Minimum direct gap and effective hole mass across crystals of three elements

Each row is one of 13 crystals of three elements, with its calculated minimum direct gap and effective hole mass. The method was optB88-vdW, and the program was CP2K 2026.2.

| crystal | structure | minimum direct gap (eV) | hole mass (mₑ) |
|---|---|---|---|
| Ta2MoO8 | Cmm2 | 1.439 | 2.3 |
| KInSe2 | P-4m2 | 0.713 | 1.7 |
| PbTiO3 | I4/m | 2.373 | 1.4 |
| Mo2Te3S | Imm2 | 0.373 | 1.0 |
| SrCN2 | R-3m | 4.024 | 0.9 |
| Al2CdS4 | spinel | 2.457 | 0.7 |
| CsCdCl3 | cubic perovskite | 2.055 | 0.6 |
| B2PN | Cmm2 | 1.453 | 0.5 |
| CsLuS2 | R-3m | 2.794 | 0.5 |
| Sc2CdS4 | spinel | 0.966 | 0.4 |
| Al5As4P | Imm2 | 1.706 | 0.4 |
| Ba3PbS4 | Pm-3m | 1.817 | 0.2 |
| Sc2Ge2Te5 | Cm | 1.182 | 0.2 |

Ta2MoO8 and B2PN match in minimum direct gap (1.439 eV, 1.453 eV) but not in effective hole mass (2.3 mₑ, 0.5 mₑ). The effective hole mass does not follow the minimum direct gap in any clear way.